Computed volume per atom, density and formation energy for a set of crystals of space group P-43m

The volume per atom, density and formation energy in this table belong to 7 crystals of space group P-43m and result from calculations with BEEF-vdW in VASP 6.6.1. The mean atomic mass is not a result of the calculations. It follows directly from the formula.

| crystal | mean atomic mass (u) | volume per atom (Å³) | density (g/cm³) | formation energy (eV/atom) |
|---|---|---|---|---|
| Zn3GaN4 | 40.24 | 12.326 | 5.4 | 0.3780 |
| ZnGa3N4 | 41.32 | 12.055 | 5.7 | -0.1501 |
| MgZn7Si4 | 49.53 | 17.961 | 4.6 | 0.1040 |
| TaSi3Ge4 | 69.47 | 23.483 | 4.9 | 0.4348 |
| Ti4Pd3PtGe4 | 83.03 | 17.919 | 7.7 | -0.5781 |
| Ti4PdPt3Ge4 | 97.80 | 18.018 | 9.0 | -0.7050 |
| Ta3SiGe4 | 107.68 | 24.954 | 7.2 | 0.9094 |

You can see a tendency for the mean atomic mass to be higher where the volume per atom is larger. The tendency breaks for Zn3GaN4 and ZnGa3N4. With 12.326 Å³ against 12.055 Å³, the volume per atom of Zn3GaN4 is larger, yet its mean atomic mass (40.24 u) is lower than that of ZnGa3N4 (41.32 u).